## Substitution energy, distance to the site's neighbours and change in volume per atom of point defects in crystals that contain lithium

I ran PET-MAD-S 1.6 calculations in UPET 0.3.1 on 6 point defects in crystals that contain lithium to get their substitution energy, distance to the site's neighbours and change in volume per atom. The table gives the results.

```
crystal     crystal structure                                                              defect  substitution energy (eV)  mean distance to neighbours (Å)  change in volume (%)
LiPF6                     R-3                                          Sb-doped, cell of 32 atoms                     1.955                           1.8950                 5.198
LiNi2P2                I4/mmm                                          Cd-doped, cell of 25 atoms                     1.870                           2.9263                 1.875
Li5In4                  P-3m1                                          Pb-doped, cell of 36 atoms                     0.268                           3.1776                 0.991
Li2Ga4PtRh               R-3m  Sn-doped, +2% biaxial strain in the (0001) plane, cell of 32 atoms                     0.270                           2.9101                 0.676
LiLaSb2                P4/nmm                                          Ca-doped, cell of 32 atoms                     1.104                           3.4545                -0.158
Li5Al4                   C2/m                                          Zn-doped, cell of 72 atoms                    -0.182                           2.9077                -0.346
```

Crystals with a larger change in volume per atom mostly have a higher substitution energy as well, though not without exceptions. Compare Pb-doped Li5In4 with Ca-doped LiLaSb2: the first has the larger change in volume per atom (0.991 % against -0.158 %) and still the lower substitution energy (0.268 eV against 1.104 eV). Of all entries, Sb-doped LiPF6 comes out with the highest substitution energy (1.955 eV), while Zn-doped Li5Al4 has the lowest (-0.182 eV). For the defect energies I assume neutral defects and atoms exchanged with the pure elements.